Calculated longitudinal speed of sound, elastic constant C44 and density, crystals of space group I4mm

This data set holds 9 crystals of space group I4mm with their longitudinal speed of sound, elastic constant C44 and density, all calculated with r2SCAN using the unnamed plane-wave code. These calculations did not show whether all of these crystals can be made, and some of them exist only on paper.

```json
[
  {"crystal": "BaSr2CaSb2O", "longitudinal speed of sound (km/s)": 3.9, "C44 (GPa)": 21.11, "density (g/cm³)": 4.632},
  {"crystal": "BaSr3Sb2O", "longitudinal speed of sound (km/s)": 3.9, "C44 (GPa)": 23.15, "density (g/cm³)": 4.875},
  {"crystal": "BaCa3Sb2O", "longitudinal speed of sound (km/s)": 4.2, "C44 (GPa)": 22.34, "density (g/cm³)": 4.294},
  {"crystal": "LaGa3Rh", "longitudinal speed of sound (km/s)": 4.2, "C44 (GPa)": 35.51, "density (g/cm³)": 7.582},
  {"crystal": "SrPdGe3", "longitudinal speed of sound (km/s)": 4.3, "C44 (GPa)": 38.62, "density (g/cm³)": 6.616},
  {"crystal": "TiWGe", "longitudinal speed of sound (km/s)": 5.5, "C44 (GPa)": 98.76, "density (g/cm³)": 10.903},
  {"crystal": "TiAlAg", "longitudinal speed of sound (km/s)": 5.7, "C44 (GPa)": 84.10, "density (g/cm³)": 6.221},
  {"crystal": "Nb2V2Si4As3P", "longitudinal speed of sound (km/s)": 7.1, "C44 (GPa)": 74.77, "density (g/cm³)": 6.055},
  {"crystal": "Ti2V2Si4As3P", "longitudinal speed of sound (km/s)": 7.5, "C44 (GPa)": 98.06, "density (g/cm³)": 5.320}
]
```

In most pairs of crystals, the one with the higher density also had the higher elastic constant C44. Not every pair followed it. LaGa3Rh had a higher density than Ti2V2Si4As3P (7.582 g/cm³ against 5.320 g/cm³), but an elastic constant C44 of 35.51 GPa, which was lower than the 98.06 GPa of Ti2V2Si4As3P. At the two ends of the range of density stood TiWGe with 10.903 g/cm³ and BaCa3Sb2O with 4.294 g/cm³. Averaged over the 3 crystals that contain barium, the density was 4.600 g/cm³. For the remaining crystals the mean was 7.116 g/cm³.